## Calculated mean nearest-neighbour distance, formation energy and density of crystals that contain bismuth

The table lists 9 crystals that contain bismuth with their mean nearest-neighbour distance, formation energy and density, calculated with PBE in GPAW.

```
crystal      structure  mean nearest-neighbour distance (Å)  formation energy (eV/atom)  density (g/cm³)
Au5Bi              R32                               2.9263                       0.031            16.38
GaNi6Bi           Pmm2                               2.5371                      -0.047            10.27
Ni8BiSbAs6        Fmm2                               2.4558                      -0.220             8.31
Ca4Au2PbBi        R-3m                               3.1865                      -0.756             7.33
BiSbTe3             C2                               2.9292                      -0.068             6.65
AlGa3Bi2As2       P3m1                               2.5799                      -0.121             5.89
Cs3KAg2Bi2          Pm                               3.3570                      -0.338             5.07
Sr3BiAs          Pm-3m                               3.1844                      -0.882             4.46
Mg6BiSb3            Cm                               2.9010                      -0.339             4.44
```

As a rule, the density rises with the formation energy in this table. BiSbTe3 and Ni8BiSbAs6 run against this. BiSbTe3 has the higher formation energy (-0.068 eV/atom against -0.220 eV/atom), but its density, 6.65 g/cm³, is lower than the 8.31 g/cm³ of Ni8BiSbAs6. A further exception is found for AlGa3Bi2As2 and Ca4Au2PbBi: AlGa3Bi2As2 has the higher formation energy (-0.121 eV/atom against -0.756 eV/atom), yet its density is lower than that of Ca4Au2PbBi (5.89 g/cm³ against 7.33 g/cm³).